The table below lists the lattice parameter a and Poisson's ratio of 11 crystals of space group Fm-3m, all calculated with HSE06 in the unnamed plane-wave code.

```
crystal	a (Å)	Poisson's ratio
BaMnF6	8.77	0.34
SrMnF6	8.42	0.33
CaMnF6	8.11	0.32
CaSiF6	7.89	0.31
Zn2Ni6C	7.24	0.31
MgMnF6	7.56	0.28
Ba2TiTaO6	8.07	0.26
Ba2ZrPdO6	8.15	0.25
Mg2Sc6C	9.24	0.23
Ca2SiGeO6	7.30	0.23
Mg2Sc6N	9.14	0.20
```

Of the crystals in the table, BaMnF6 has the highest Poisson's ratio (0.34) and Mg2Sc6N the lowest Poisson's ratio (0.20). In this table the Poisson's ratio and the lattice parameter a show no clear relation to each other.